This memo covers 8 films with (001) faces. For each one the table gives the density of states near the Fermi level and maximum atomic spin moment, calculated with WC in FLEUR. Before these calculations, all structures had been relaxed with PBE.

| crystal | crystal structure | film | DOS within 0.2 eV of the Fermi level (states/eV per atom) | max. spin moment of an atom (μB) |
|---|---|---|---|---|
| Fe2NiPt3(001) | P2/m | 6.6 Å | 1.134 | 3.143 |
| NbNi2Mo(001) | – | 11 Å, Nb at the surface | 1.196 | 0.000 |
| Co5Ni2(001) | – | 12 Å, Ni at the surface | 1.279 | 1.748 |
| Co(001) | fcc | 14.1 Å | 1.197 | 1.867 |
| Ni2Cu3Au(001) | – | 13 Å, Ni at the surface | 1.010 | 0.601 |
| CoCu2(001) | I4/mmm | 22.5 Å | 0.875 | 1.658 |
| Sr2CrO4(001) | I4/mmm | 19.1 Å | 0.413 | 1.684 |
| LaCe2Te3(001) | – | 10 Å, Ce at the surface | 3.993 | 0.000 |

Maximum atomic spin moment and density of states near the Fermi level do not appear to be related in any obvious way here.